# Worked example: c-axis lattice thermal conductivity at 300 K and elastic constant C11 of crystals of space group P4/mmm

The table below lists the c-axis lattice thermal conductivity at 300 K and elastic constant C11 of 9 crystals of space group P4/mmm, all calculated with PBEsol in VASP 6.6.1.

```
crystal	c-axis lattice thermal conductivity at 300 K (W/(m K))	C11 (GPa)
Mg3BN3	10.9	282
K2PtCl4	0.5	31
Mg5ZnO6	13.8	331
CsCd4P3	0.4	85
CsMg4P3	0.9	90
LuBi2IO4	1.1	169
YBi2ClO4	1.2	178
GaAlN2	22.0	546
LuBi2BrO4	1.4	175
```

Crystals with a higher elastic constant C11 mostly have a higher c-axis lattice thermal conductivity at 300 K as well, although this is a tendency rather than a strict rule. Compare CsCd4P3 with K2PtCl4. Although CsCd4P3 has the higher elastic constant C11 of the two (85 GPa against 31 GPa), its c-axis lattice thermal conductivity at 300 K of 0.4 W/(m K) is lower than the 0.5 W/(m K) of K2PtCl4.